**Effective hole mass, band gap and effective electron mass of sheets that contain tellurium**

We used VASP with r2SCAN+D3(BJ) to calculate the effective hole mass, band gap and effective electron mass of 13 sheets that contain tellurium. The table shows what came out.

```json
[
  {"crystal": "HgPbTe2", "form": "2 layers", "hole mass (mₑ)": 0.741, "band gap (eV)": 0.26, "electron mass (mₑ)": 0.073},
  {"crystal": "BiSbTe2Se", "form": "3 layers", "hole mass (mₑ)": 1.214, "band gap (eV)": 0.55, "electron mass (mₑ)": 0.097},
  {"crystal": "Bi2Te2Se", "form": "2 layers", "hole mass (mₑ)": 0.574, "band gap (eV)": 0.83, "electron mass (mₑ)": 0.098},
  {"crystal": "Sb4Te5Se", "form": "3 layers", "hole mass (mₑ)": 0.939, "band gap (eV)": 0.44, "electron mass (mₑ)": 0.104},
  {"crystal": "Bi2Sb2Te5S", "form": "2 layers", "hole mass (mₑ)": 0.730, "band gap (eV)": 0.67, "electron mass (mₑ)": 0.114},
  {"crystal": "BiSb3Te5Se", "form": "2 layers", "hole mass (mₑ)": 0.658, "band gap (eV)": 0.59, "electron mass (mₑ)": 0.117},
  {"crystal": "Sb4Te4SeS", "form": "2 layers", "hole mass (mₑ)": 0.692, "band gap (eV)": 0.42, "electron mass (mₑ)": 0.131},
  {"crystal": "As2Te3", "form": "single layer", "hole mass (mₑ)": 0.242, "band gap (eV)": 0.68, "electron mass (mₑ)": 0.134},
  {"crystal": "Ga3In3TeSe5", "form": "2 layers", "hole mass (mₑ)": 3.596, "band gap (eV)": 1.54, "electron mass (mₑ)": 0.177},
  {"crystal": "In6TeSe2S3", "form": "single layer", "hole mass (mₑ)": 0.291, "band gap (eV)": 1.83, "electron mass (mₑ)": 0.228},
  {"crystal": "GaTeCl", "form": "single layer", "hole mass (mₑ)": 0.301, "band gap (eV)": 2.72, "electron mass (mₑ)": 0.309},
  {"crystal": "W3MoTeS7", "form": "2 layers", "hole mass (mₑ)": 1.302, "band gap (eV)": 1.09, "electron mass (mₑ)": 0.378},
  {"crystal": "WMoTeSe3", "form": "2 layers", "hole mass (mₑ)": 1.109, "band gap (eV)": 1.06, "electron mass (mₑ)": 0.507}
]
```

In this table we could not see any clear relation between the effective hole mass and the band gap. Ga3In3TeSe5 comes out with the largest effective hole mass in the table, 3.596 mₑ, while As2Te3 has the smallest, 0.242 mₑ.